This table reports calculated surface energy, electron affinity and mean nearest-neighbour distance for 15 films with (100) faces. All values come from PBEsol calculations performed in VASP.

| crystal | crystal structure | film | surface energy (J/m²) | electron affinity (eV) | mean nearest-neighbour distance (Å) |
|---|---|---|---|---|---|
| CsPbBr3(100) | I4/mcm | 12.2 Å | 0.14 | 3.637 | 3.0392 |
| In3Sb2As(100) | I-4m2 | 9.1 Å | 0.45 | 4.008 | 2.7251 |
| Hg5Te4S(100) | Imm2 | 9.1 Å | 0.16 | 4.345 | 2.6626 |
| K2MgCl4(100) | I4/mmm | 12.3 Å | 0.20 | 1.799 | 2.6330 |
| RbKS3(100) | Cmc2_1 | 14.7 Å | 0.27 | 3.298 | 2.5145 |
| LaBiSe2O(100) | P4/nmm | 4.1 Å | 0.41 | 4.324 | 2.4855 |
| Cd2HgF6(100) | Immm | 5.8 Å | 0.55 | 5.175 | 2.2990 |
| YSc2InN4(100) | I4/mmm | 4.6 Å | 0.98 | 2.344 | 2.1805 |
| SrHfO3(100) | I4/mcm | 11.4 Å | 1.32 | 2.168 | 2.1092 |
| Sr2ZrHfO6(100) | I4/m | 8.6 Å | 1.28 | 2.216 | 2.1067 |
| Ga3AsN2(100) | Imm2 | 6.9 Å | 0.85 | 3.979 | 1.9843 |
| YTaO4(100) | P2_1 | 5.1 Å | 1.17 | 3.805 | 1.9692 |
| TiSnO4(100) | I-4m2 | 5.8 Å | 0.76 | 4.286 | 1.9172 |
| TiGeO4(100) | Pmn2_1 | 8.7 Å | 1.60 | 4.323 | 1.8026 |
| SiO2(100) | Pna2_1 | 10.2 Å | 2.05 | 4.627 | 1.5826 |

Cd2HgF6(100) shows the largest electron affinity in the set, 5.175 eV, while the smallest electron affinity, 1.799 eV, is found for K2MgCl4(100). Taken across the table, mean nearest-neighbour distance and electron affinity vary without any evident pattern between them.